# Calculated mean nearest-neighbour distance and lattice parameter c of crystals of the WC type

The table below lists the mean nearest-neighbour distance and lattice parameter c of 9 crystals of the WC type, which we calculate with PBEsol+SOC in VASP. We take the mean atomic mass from the formula, not from the calculations.

\begin{tabular}{lrrr}
\hline
crystal & mean nearest-neighbour distance (Å) & c (Å) & mean atomic mass (u) \\
\hline
ZrSe & 2.72 & 3.60 & 85.10 \\
HfSe & 2.69 & 3.59 & 128.73 \\
CuPt & 2.64 & 4.28 & 129.31 \\
CuIr & 2.63 & 4.28 & 127.88 \\
CuRu & 2.60 & 4.31 & 82.31 \\
TiSe & 2.57 & 3.36 & 63.42 \\
VSe & 2.49 & 3.23 & 64.96 \\
NbN & 2.23 & 2.88 & 53.46 \\
WN & 2.18 & 2.87 & 98.92 \\
\hline
\end{tabular}

Crystals with a larger mean nearest-neighbour distance mostly have a larger lattice parameter c as well. Compare ZrSe with CuRu: ZrSe has the larger mean nearest-neighbour distance, 2.72 Å against 2.60 Å, while its lattice parameter c of 3.60 Å is smaller than the 4.31 Å of CuRu. The table places ZrSe at one end of the mean nearest-neighbour distance range, with 2.72 Å, and WN at the other, with 2.18 Å.